Calculated band gap and electron affinity for films with (11-20) faces that contain selenium

We take 13 films with (11-20) faces that contain selenium and compare their band gap and electron affinity, calculated with HSE06 using VASP. Structure relaxation was done first, with r2SCAN, and the values here build on those structures.

```
crystal	crystal structure	film	band gap (eV)	electron affinity (eV)
MgSe(11-20)	–	8 Å, Se at the surface	3.859	3.078
MgZn2Se3(11-20)	P3m1	4.1 Å	3.511	3.036
Zn2TeSe(11-20)	R3m	4.1 Å	3.343	2.818
Zn2BeSe2S(11-20)	P3m1	5.7 Å	3.071	3.471
LaSeF(11-20)	P6_3/mmc	8.4 Å	3.007	2.522
CdHgSeS(11-20)	P3m1	4.2 Å	2.720	3.634
BeCdHgSe3(11-20)	P3m1	8.1 Å	2.200	4.027
ZnHgSe2(11-20)	P3m1	8.3 Å	2.073	4.136
ZnHgTeSe(11-20)	P3m1	8.5 Å	1.917	3.815
SnPb2Se3(11-20)	P-3m1	4.3 Å	1.871	3.145
HgSe(11-20)	wurtzite	8.9 Å	1.544	4.410
CdHg2Te2Se(11-20)	P3m1	9.2 Å	1.539	4.078
Sn3TeSeS(11-20)	P3m1	6.4 Å	0.793	3.865
```

Looking at band gap, the range runs from 0.793 eV for Sn3TeSeS(11-20) up to 3.859 eV for MgSe(11-20). Electron affinity and band gap roughly move against each other: where the electron affinity is larger, the band gap is mostly smaller. Take MgSe(11-20) and LaSeF(11-20): the electron affinity is larger for MgSe(11-20) (3.078 eV against 2.522 eV), but the band gap is larger (3.859 eV against 3.007 eV).